Density and volume per atom computed for crystals that contain fluorine

For 8 crystals that contain fluorine, the table reports density and volume per atom as obtained from calculations with PBEsol+U. These calculations were carried out in Quantum ESPRESSO. The mean atomic mass is included for reference. It is obtained from the formula rather than computed.

| crystal | structure | density (g/cm³) | mean atomic mass (u) | volume per atom (Å³) |
|---|---|---|---|---|
| TiZnF6 | R-3 | 3.5 | 28.4 | 13.579 |
| Cs2KCrF6 | Fm-3m | 4.3 | 47.1 | 18.018 |
| KMnF3 | cubic perovskite | 3.3 | 30.2 | 14.993 |
| KPdF3 | cubic perovskite | 4.4 | 40.5 | 15.141 |
| Rb2KCrF6 | Fm-3m | 3.6 | 37.6 | 17.156 |
| KFeF3 | cubic perovskite | 3.6 | 30.4 | 13.976 |
| KCdF3 | cubic perovskite | 4.1 | 41.7 | 16.945 |
| CsRbKCrF6 | F-43m | 4.0 | 42.3 | 17.606 |

The volume per atom ranges from 13.579 Å³ for TiZnF6 to 18.018 Å³ for Cs2KCrF6. The data show a tendency for the volume per atom and the mean atomic mass to move together. A crystal with a larger volume per atom mostly has a higher mean atomic mass. KMnF3 runs against this tendency when compared with KFeF3. Its volume per atom is larger, with 14.993 Å³ as opposed to 13.976 Å³. Its mean atomic mass, however, is lower, with 30.2 u as opposed to 30.4 u.